For 13 crystals of space group R-3m, the density and volume per atom come from calculations with PBEsol in VASP. The table collects them. The formula alone gives the mean atomic mass. No calculation was needed for it.

| crystal | density (g/cm³) | volume per atom (Å³) | mean atomic mass (u) |
|---|---|---|---|
| MgAl7 | 2.626 | 16.85 | 26.6 |
| MgS2 | 2.419 | 20.24 | 29.5 |
| Na5CuSb2 | 3.343 | 26.21 | 52.8 |
| ScGaAs2 | 5.617 | 19.55 | 66.1 |
| Cu2Se | 5.718 | 19.95 | 68.7 |
| CuAg3O2 | 7.213 | 16.08 | 69.9 |
| La2Zn17 | 7.616 | 15.94 | 73.1 |
| Nb7Cu6 | 8.987 | 14.66 | 79.4 |
| Hf4VC5 | 11.911 | 11.50 | 82.5 |
| Co3NiPd4 | 10.777 | 12.73 | 82.6 |
| TaCo3 | 12.882 | 11.53 | 89.4 |
| In6Te | 5.479 | 35.35 | 116.6 |
| Ni3Au3Sn2 | 13.169 | 15.83 | 125.6 |

The largest volume per atom belongs to In6Te, at 35.35 Å³. The smallest belongs to Hf4VC5, at 11.50 Å³. As a tendency, the volume per atom is smaller in crystals whose density is higher. Cu2Se and MgAl7 go against this. Cu2Se has a higher density (5.718 g/cm³ against 2.626 g/cm³), yet its volume per atom is larger (19.95 Å³ against 16.85 Å³). The volume per atom is larger for Cu2Se than for MgAl7. Still, Cu2Se is the denser of the two. The reason is the mean atomic mass, which is 68.7 u for Cu2Se and 26.6 u for MgAl7. Likewise, In6Te and MgS2 run against the tendency. For In6Te, the density is 5.479 g/cm³ and the volume per atom is 35.35 Å³. For MgS2, the values are 2.419 g/cm³ and 20.24 Å³. So In6Te has the higher density but the larger volume per atom. In6Te has more volume per atom than MgS2, yet a higher density. Its atoms are heavier on average (116.6 u against 29.5 u). That accounts for the higher density.